Crystals of space group R3m compared by bulk modulus and elastic constant C13

The table below lists the bulk modulus and elastic constant C13 of 11 crystals of space group R3m, as calculated with MACE-MPA-0 in MACE 0.3.16.

```
crystal     bulk modulus (GPa)  C13 (GPa)
MgMnSeS                     72       47.8
CsRbCl2O6                   14       13.5
Li4In2CoCu                  47       17.0
BaTiO3                     103       30.6
GaAuSe2                     33       10.8
Zn5SeS4                     67       37.7
Ga2AsP                      75       41.3
Cd4HgSe2S3                  45       31.6
Al8Sb4AsP3                  66       41.3
InAlSb2                     45       26.1
Mn2NiPdSb2                  97       70.6
```

At the extremes of the table are BaTiO3, whose bulk modulus of 103 GPa is the highest bulk modulus listed, and CsRbCl2O6, whose bulk modulus of 14 GPa is the lowest bulk modulus. In general, the elastic constant C13 increases with the bulk modulus, although the correspondence is not strict. BaTiO3 departs from this trend. Its bulk modulus is higher than that of Al8Sb4AsP3 (103 GPa against 66 GPa), yet its elastic constant C13 is lower (30.6 GPa against 41.3 GPa).